**Surface energy and band gap of films that contain thallium**

The table lists 9 films that contain thallium with their surface energy and band gap. Every value comes from my PBEsol calculations in VASP.

```
crystal          crystal structure    film  surface energy (J/m²)  band gap (eV)
NaTl(001)                    Fd-3m  15.0 Å                  0.413           0.00
BaTl2(10-10)              P6_3/mmc   4.5 Å                  0.707           0.00
TlCu2Se2(101)               I4/mmm   7.3 Å                  0.378           0.00
TlBS3(010)                  P2_1/c  11.8 Å                  0.082           1.81
BaMg2Tl(110)               Heusler  10.8 Å                  0.408           0.00
ZnTl2GeSe4(100)              I-42m  11.9 Å                  0.195           0.59
TlBiTe2(11-20)                R-3m  11.2 Å                  0.427           0.00
RbTlO(100)                  P4/nmm   5.1 Å                  0.131           1.33
NaTlF2(11-20)                 R-3m   5.2 Å                  0.375           2.47
```

As far as I can see, band gap tends to drop as surface energy rises in this set. An exception I noticed is NaTlF2(11-20): its surface energy of 0.375 J/m² is above the 0.131 J/m² of RbTlO(100), but its band gap, 2.47 eV, is larger than the 1.33 eV I get for RbTlO(100). The surface energy ranges from 0.082 J/m² for TlBS3(010) up to 0.707 J/m² for BaTl2(10-10).